Crystals that contain sodium: minimum direct gaps

For 9 crystals that contain sodium, the minimum direct gaps listed here were obtained from calculations with HSEsol, carried out in VASP. All structures used here were first relaxed with LDA. Unlike the other columns, the mean atomic mass requires no calculation, being fixed by the formula.

| crystal | mean atomic mass (u) | minimum direct gap (eV) |
|---|---|---|
| NaYF4 (R-3m) | 31 | 9.144 |
| NaLiO (P6_3/mmc) | 15 | 5.061 |
| RbNaPb2F6 (P4/mmm) | 64 | 4.724 |
| Na2H2SeO (Pm) | 24 | 3.873 |
| NaLaTi2O6 (Pmm2) | 35 | 3.680 |
| NaICl2 (R-3m) | 55 | 3.407 |
| RbNaPb2Cl6 (P4/mmm) | 74 | 2.227 |
| RbNaPb2Br6 (P4/mmm) | 100 | 1.728 |
| RbNaPb2I6 (P4/mmm) | 128 | 1.431 |

Crystals with a larger minimum direct gap tend, on the whole, to have a lower mean atomic mass. An exception is found in RbNaPb2F6 and NaLaTi2O6. The minimum direct gap of RbNaPb2F6 is larger (4.724 eV against 3.680 eV), but its mean atomic mass, at 64 u, is higher than that of NaLaTi2O6, at 35 u. A steady decline in the minimum direct gap is seen as one element moves down its group: RbNaPb2F6 4.724 eV, RbNaPb2Cl6 2.227 eV, RbNaPb2Br6 1.728 eV, RbNaPb2I6 1.431 eV.